### Calculated values of c-axis phonon-limited resistivity at 300 K and Debye temperature for crystals that contain molybdenum

This table collects our r2SCAN results for the c-axis phonon-limited resistivity at 300 K and Debye temperature of 21 crystals that contain molybdenum. We run all calculations in the unnamed code.

| crystal | structure | c-axis phonon-limited resistivity at 300 K (μΩ cm) | elastic Debye temperature (K) |
|---|---|---|---|
| ZrMoN2 | P-6m2 | 105.29 | 627.66 |
| WMoGe | R3m | 86.79 | 263.87 |
| Mo2N | P-31m | 61.36 | 532.60 |
| TiMoGe2 | P4mm | 58.80 | 448.98 |
| NbMoN | P3m1 | 31.73 | 444.02 |
| TaMo2N3 | P-62m | 27.51 | 624.88 |
| Mo2AsN | P-6m2 | 20.61 | 546.60 |
| MoN | WC type | 20.10 | 682.74 |
| TiMo2 | I4/mmm | 18.73 | 436.39 |
| NbMo2CN2 | P-6m2 | 17.23 | 797.44 |
| TiMoN | P3m1 | 17.23 | 614.02 |
| Mo2SiP | P-6m2 | 16.01 | 575.34 |
| MoSi2 | I4/mmm | 11.64 | 770.26 |
| Mo2AsP | P-6m2 | 10.60 | 533.61 |
| MoC | WC type | 10.13 | 820.59 |
| WMoC | P3m1 | 10.02 | 504.61 |
| TiAlMo2 | P4/mmm | 9.20 | 449.94 |
| Nb2Mo | P-3m1 | 9.09 | 318.99 |
| NbMo2 | I4/mmm | 5.14 | 427.26 |
| TaMo2 | I4/mmm | 4.74 | 395.98 |
| TaW2Mo | P4/mmm | 4.17 | 361.18 |

Of all entries, ZrMoN2 shows the highest c-axis phonon-limited resistivity at 300 K (105.29 μΩ cm) and TaW2Mo the lowest c-axis phonon-limited resistivity at 300 K (4.17 μΩ cm). We find no clear link between Debye temperature and c-axis phonon-limited resistivity at 300 K here. A close match in Debye temperature (627.66 K for ZrMoN2, 624.88 K for TaMo2N3) does not carry over to the c-axis phonon-limited resistivity at 300 K, which is 105.29 μΩ cm for ZrMoN2 and 27.51 μΩ cm for TaMo2N3.